**Overview of films that contain manganese with calculated mean nearest-neighbour distance and surface energy**

We calculate the mean nearest-neighbour distance and surface energy of 15 films that contain manganese with PET-OMat-S, using UPET 0.3.1, and collect the values in the table below.

```
crystal,crystal structure,film,mean nearest-neighbour distance (Å),surface energy (J/m²)
Mn3Ga2InNi6(10-10),P-3m1,3.6 Å,2.3884,1.765
Mn2AsP(010),Pmc2_1,5.9 Å,2.2708,1.753
CaMn2Pb2(100),I4/mmm,6.8 Å,2.7818,0.683
MnFeGe4(100),I422,5.8 Å,2.4821,1.065
RbMnBr3(10-10),P6_3/mmc,6.6 Å,2.8536,0.051
Mn2SiGe(100),P2_1,13.9 Å,2.3860,1.447
Mn3Sn(0001),P6_3/mmc,4.2 Å,2.5410,1.202
MnZn(110),CsCl type,12.7 Å,2.6131,1.396
Mn8N(111),Fm-3m,16.5 Å,2.0366,2.592
CaMn2P2(11-20),P-3m1,5.6 Å,2.3911,1.118
MnCrTe2(110),P4/mmm,5.7 Å,2.7697,0.250
Mn4Cu(10-11),R-3m,8.5 Å,2.3730,2.378
MnSi(001),P2_13,6.7 Å,2.3531,2.059
BaMn2P2(101),I4/mmm,10.9 Å,2.4548,1.075
VMn(110),CsCl type,8.0 Å,2.4383,2.946
```

The surface energy ranges from 0.051 J/m² for RbMnBr3(10-10) to 2.946 J/m² for VMn(110). In general, the mean nearest-neighbour distance falls as the surface energy rises, although not in every case. VMn(110) departs from this tendency: its surface energy is higher than that of Mn2AsP(010) (2.946 J/m² against 1.753 J/m²), yet its mean nearest-neighbour distance is larger (2.4383 Å against 2.2708 Å). The comparison of MnZn(110) with BaMn2P2(101) gives another counterexample. Although MnZn(110) has the higher surface energy of the two (1.396 J/m² against 1.075 J/m²), its mean nearest-neighbour distance is larger than that of BaMn2P2(101), at 2.6131 Å against 2.4548 Å.